Below are calculated minimum direct gaps for 17 crystals of three elements. Method: LDA, program: GPAW 26.7.0. Structures: relaxed earlier with PBEsol, then used as they were. Mean atomic mass comes from the formula alone, not from the calculations.

```
crystal	structure	mean atomic mass (u)	minimum direct gap (eV)
GaIn3P4	P-4m2	67	0.6
Ca3SbP	Pmm2	55	0.3
ZnGa2S4	I-4	48	2.3
Pb2TeSe	R-3m	155	0.5
VInO4	I4_1/amd	38	2.5
MgHF	half-Heusler	15	3.9
MgSnO3	R-3	38	2.9
SiGeO4	P2	27	4.2
LiNbO3	R-3c	30	2.6
Ga3AsP2	P3m1	58	1.1
CsHgBr3	P6_3/mmc	115	1.5
GaAl3N4	P3m1	26	3.5
Al3BiO6	Cm	39	0.4
HfWO5	I4mm	63	1.4
NbAsO4	Cmmm	39	0.6
ZnCO3	R-3c	25	4.5
Ge3SnC4	P3m1	48	2.2
```

- The largest minimum direct gap belongs to ZnCO3 (4.5 eV), the smallest to Ca3SbP (0.3 eV).
- Minimum direct gap and mean atomic mass tend to move in opposite directions here. The crystals with a larger minimum direct gap mostly show a lower mean atomic mass.
- Compare CsHgBr3 and Al3BiO6: CsHgBr3 has a minimum direct gap of 1.5 eV and Al3BiO6 one of 0.4 eV, so CsHgBr3 has the larger minimum direct gap. Its mean atomic mass is higher, though: 115 u for CsHgBr3, 39 u for Al3BiO6.
- GaIn3P4 and Ca3SbP are another exception: GaIn3P4 has the larger minimum direct gap (0.6 eV against 0.3 eV), yet its mean atomic mass is higher (67 u against 55 u).